**Table of bulk modulus, transverse speed of sound and volume per atom for crystals of space group Cmmm**

The table below gives the bulk modulus, transverse speed of sound and volume per atom of 12 crystals of space group Cmmm, as calculated with PBEsol in the unnamed code.

\begin{tabular}{lrrr}
\hline
crystal & bulk modulus (GPa) & transverse speed of sound (km/s) & volume per atom (Å³) \\
\hline
AlMo & 189.9 & 3.51 & 14.9 \\
TiAl5Ru6 & 222.5 & 3.66 & 13.3 \\
ZrSi3O8 & 259.5 & 5.72 & 9.0 \\
NbCo2Mo & 252.2 & 2.90 & 13.0 \\
ThVB4 & 225.1 & 4.79 & 10.7 \\
ZrHfO4 & 216.0 & 3.67 & 12.6 \\
NbWSi4 & 207.4 & 4.64 & 13.9 \\
VMoGe4 & 164.1 & 3.93 & 14.6 \\
Al4Ni3Ag & 155.1 & 3.03 & 12.7 \\
Mo4C3 & 338.8 & 4.63 & 11.0 \\
TaNbO4 & 260.0 & 3.57 & 11.7 \\
TiTa & 159.0 & 1.96 & 17.0 \\
\hline
\end{tabular}

In general, a larger volume per atom is accompanied by a lower bulk modulus, though the relation is not strict. The tendency does not hold for AlMo and Al4Ni3Ag. With a volume per atom of 14.9 Å³, AlMo lies above Al4Ni3Ag at 12.7 Å³, yet the bulk modulus of AlMo is higher, with 189.9 GPa against 155.1 GPa.

A mean volume per atom of 11.1 Å³ is found for the 3 crystals that contain oxygen, and one of 13.5 Å³ for all other crystals in the table. The volume per atom ranges from 9.0 Å³ for ZrSi3O8 to 17.0 Å³ for TiTa.